We calculated elastic constant C33, shear modulus and Poisson's ratio for 17 crystals that contain tin. The method was PET-OMat-S. The program was UPET 0.3.1. The results are listed below.

```
crystal     structure  C33 (GPa)  shear modulus (GPa)  Poisson's ratio
InPd2Sn        P4/mmm        116                 18.1           0.4147
SiSn2            P3m1         92                 26.6           0.2484
Si3Sn3N8           R3        383                 80.5           0.2965
SiGe4SnN8         R3m        456                153.7           0.2042
Ru3Sn2           R-3m        276                 25.0           0.4219
Zn2SnS3         P-3m1        120                 28.2           0.3189
CuPd2Sn        P4/mmm        183                 45.5           0.3477
HfTi5Sn4         P4/m        144                 54.9           0.2745
InAuSn2         P-3m1         28                  6.8           0.3935
ZnSnTe2          R-3m         71                 15.1           0.3470
SnPb2SeS2      I4/mmm        119                 23.2           0.2945
FeNiSn2        P6/mmm        192                 47.0           0.2923
GeSn4C3         P-4m2        116                 42.7           0.2845
Sn3P4          P6_3/m         61                 13.8           0.3272
CdSnPbS3         P3m1         84                 20.3           0.3413
CsLaSn2S6      P4/mmm        110                 23.1           0.3125
Si2Ge3Sn2C        R3m        139                 16.2           0.3752
```

The shear modulus ranges from 6.8 GPa for InAuSn2 to 153.7 GPa for SiGe4SnN8. Crystals with a higher elastic constant C33 mostly have a higher shear modulus as well. Si2Ge3Sn2C and SiSn2 run against this tendency. The elastic constant C33 of Si2Ge3Sn2C is higher, at 139 GPa against 92 GPa. Yet its shear modulus is lower, at 16.2 GPa against 26.6 GPa. The 4 crystals that contain silicon have a mean shear modulus of 69.2 GPa. The others have a mean of 28.0 GPa.